### Crystals of space group Fd-3m that contain tellurium and their lattice parameters a

The lattice parameters a shown here for 10 crystals of space group Fd-3m that contain tellurium were obtained by calculation, with r2SCAN as the method and the unnamed code as the program. The mean atomic mass comes straight from the formula and is not an outcome of the calculations.

```
crystal  mean atomic mass (u)    a (Å)
HfTe2                     145  11.5426
SnTe2                     125  11.7366
In3Te4                    122  12.4500
Ga3Te4                    103  11.7319
Al3Te4                     84  11.6335
CsTe2O6                    54  10.4456
RbTe2O6                    49  10.4034
KTe2O6                     43  10.3825
NaTe2O6                    42  10.3593
LiTe2O6                    40  10.3530
```

There is a tendency here: where the mean atomic mass is higher, the lattice parameter a is mostly larger as well. One exception is HfTe2 compared with In3Te4. Although the mean atomic mass of HfTe2 is higher, at 145 u against 122 u, its lattice parameter a of 11.5426 Å is smaller than the 12.4500 Å of In3Te4.